Change in volume per atom, substitution energy and distance to the site's neighbours of bismuth-doped crystals that contain tellurium

Each of the 15 bismuth-doped crystals that contain tellurium below appears with its change in volume per atom, substitution energy and distance to the site's neighbours. The values come from calculations with PBEsol in the unnamed plane-wave code.

| crystal | crystal structure | defect | change in volume (%) | substitution energy (eV) | mean distance to neighbours (Å) |
|---|---|---|---|---|---|
| Zn3TeSeS | P3m1 | Bi-doped, cell of 36 atoms | 2.331 | 2.925 | 2.633 |
| SnPb5Te4S2 | Pm | Bi-doped, cell of 24 atoms | -0.076 | 0.780 | 3.056 |
| Cd2TeSe | P3m1 | Bi-doped, cell of 32 atoms | 2.177 | 1.873 | 2.973 |
| Cs2TeCl6 | Fm-3m | Bi-doped, cell of 36 atoms | -0.332 | -0.312 | 2.629 |
| CdCu2SiTe4 | I-42m | Bi-doped, cell of 32 atoms | 0.459 | 1.173 | 2.681 |
| Pb5TeSeS3 | R3m | Bi-doped, cell of 40 atoms | -0.074 | 0.765 | 2.866 |
| Sn3PbTe4 | Cmmm | Bi-doped, cell of 32 atoms | 0.463 | 0.686 | 3.141 |
| Ga4SnSb2Te | I-42m | Bi-doped, cell of 32 atoms | -0.047 | 0.805 | 2.726 |
| Zn7TeSe2S4 | R3m | Bi-doped, cell of 42 atoms | 2.216 | 2.701 | 2.852 |
| ZnAg2GeTe4 | I-4 | Bi-doped, cell of 32 atoms | 0.322 | 1.117 | 2.749 |
| Cd3Te2Se | C2 | Bi-doped, cell of 24 atoms | 2.214 | 1.826 | 2.861 |
| Ga2TeS2 | I4_1md | Bi-doped, cell of 40 atoms | -0.060 | 1.194 | 2.710 |
| CdTe | P3_121 | Bi-doped, cell of 24 atoms | 0.527 | 1.515 | 2.831 |
| Ga2TeSe2 | I4_1md | Bi-doped, cell of 30 atoms | -0.196 | 1.188 | 2.712 |
| In4CuAg3Te8 | P-4 | Bi-doped, cell of 32 atoms | 0.295 | 1.130 | 2.788 |

As a rule, the crystals with the larger change in volume per atom also show the higher substitution energy. One exception involves Bi-doped Sn3PbTe4 and Bi-doped Ga2TeSe2. Although Bi-doped Sn3PbTe4 has the larger change in volume per atom, with 0.463 % against -0.196 %, its substitution energy of 0.686 eV is lower than that of Bi-doped Ga2TeSe2, 1.188 eV. At the top of the range in change in volume per atom stands Bi-doped Zn3TeSeS with 2.331 %. At the bottom stands Bi-doped Cs2TeCl6 with -0.332 %. The defect energies refer to neutral defects, with atoms exchanged with the pure elements.